**Memo on change in volume per atom and distance to the site's neighbours of antimony-doped crystals**

The change in volume per atom and distance to the site's neighbours of 17 antimony-doped crystals are tabulated below. I obtained them from calculations with SevenNet-0, carried out in SevenNet.

\begin{tabular}{lrrrr}
\hline
crystal & crystal structure & defect & change in volume (\%) & mean distance to neighbours (Å) \\
\hline
Zn2Cd2TeS3 & P3m1 & Sb-doped, cell of 32 atoms & -0.4 & 2.7144 \\
MgCdTe2 & P3m1 & Sb-doped, +1.6\% biaxial strain in the (0001) plane, cell of 36 atoms & 0.0 & 2.7747 \\
Ge3Sn3TeSe5 & P3m1 & Sb-doped, cell of 36 atoms & 0.1 & 3.0798 \\
Nb3Ga & Pm-3n & Sb-doped, cell of 32 atoms & 1.0 & 2.9388 \\
Pt & fcc & Sb-doped, cell of 27 atoms & 1.1 & 2.8458 \\
WN & wurtzite & Sb-doped, cell of 36 atoms & 1.3 & 2.3108 \\
Si5Ge4Sn3 & P3m1 & Sb-doped, cell of 36 atoms & 1.4 & 2.6270 \\
MgTi2MnO6 & R3 & Sb-doped, cell of 40 atoms & 1.6 & 2.0327 \\
BaSrPd4As4 & C2/m & Sb-doped, cell of 30 atoms & 1.7 & 2.8074 \\
ZnS & P6\_3mc & Sb-doped, cell of 48 atoms & 1.7 & 2.5567 \\
Fe3Ge & Cu3Au type & Sb-doped, cell of 32 atoms & 1.8 & 2.6750 \\
Si2Ge3Sn & P3m1 & Sb-doped, cell of 24 atoms & 2.1 & 2.6171 \\
PtIrSi2 & P2\_1/m & Sb-doped, cell of 32 atoms & 2.4 & 2.7494 \\
CuPN2 & I-42d & Sb-doped, cell of 40 atoms & 3.9 & 2.0632 \\
Si3N4 & P6\_3/m & Sb-doped, cell of 28 atoms & 4.2 & 1.9922 \\
MgZnF4 & P-42\_1m & Sb-doped, cell of 24 atoms & 6.0 & 2.2647 \\
Si3GeO8 & C2 & Sb-doped, cell of 24 atoms & 6.3 & 1.9850 \\
\hline
\end{tabular}

I find the largest distance to the site's neighbours for Sb-doped Ge3Sn3TeSe5, 3.0798 Å, and the smallest distance to the site's neighbours for Sb-doped Si3GeO8, 1.9850 Å. I see a tendency for the change in volume per atom to run against the distance to the site's neighbours: where the distance to the site's neighbours is larger, the change in volume per atom is mostly smaller. One exception is Sb-doped PtIrSi2: its distance to the site's neighbours is larger than that of Sb-doped WN (2.7494 Å against 2.3108 Å), yet its change in volume per atom is larger (2.4 % against 1.3 %). I split the table into the 3 crystals that contain nitrogen and the remainder. The mean distance to the site's neighbours is 2.1221 Å in the first group and 2.6192 Å in the second.